This table covers 10 crystals of three elements. The columns give minimum direct gaps, calculated with LDA (VWN) using FLEUR MaX-R8.1. Structure relaxation was done separately, with PBE. Unlike the other columns, the mean atomic mass follows from the formula and was not calculated.

```
crystal           minimum direct gap (eV)  mean atomic mass (u)
CdZnS2 (P3m1)                       1.071                    60
LiAg3Cl4 (C2/m)                     1.211                    59
Zn2SeS (P-4m2)                      1.230                    60
Hf2TiO6 (Immm)                      1.523                    56
Ce2ZrO6 (P-3m1)                     1.761                    52
LiLaO2 (P3m1)                       1.886                    44
Ce2ZrO6 (I4/mmm)                    1.978                    52
ScTaO4 (P-4m2)                      2.803                    48
LaGaO3 (Imma)                       3.206                    51
SrZrO3 (Imma)                       3.590                    45
```

The largest minimum direct gap belongs to SrZrO3. The smallest belongs to CdZnS2. Crystals with a higher mean atomic mass mostly have a smaller minimum direct gap. The tendency does not hold for LaGaO3 and LiLaO2. LaGaO3 has a higher mean atomic mass (51 u vs. 44 u). Its minimum direct gap is nonetheless larger (3.206 eV vs. 1.886 eV). For the 7 crystals that contain oxygen, the mean minimum direct gap is 2.392 eV. For the rest it is 1.171 eV.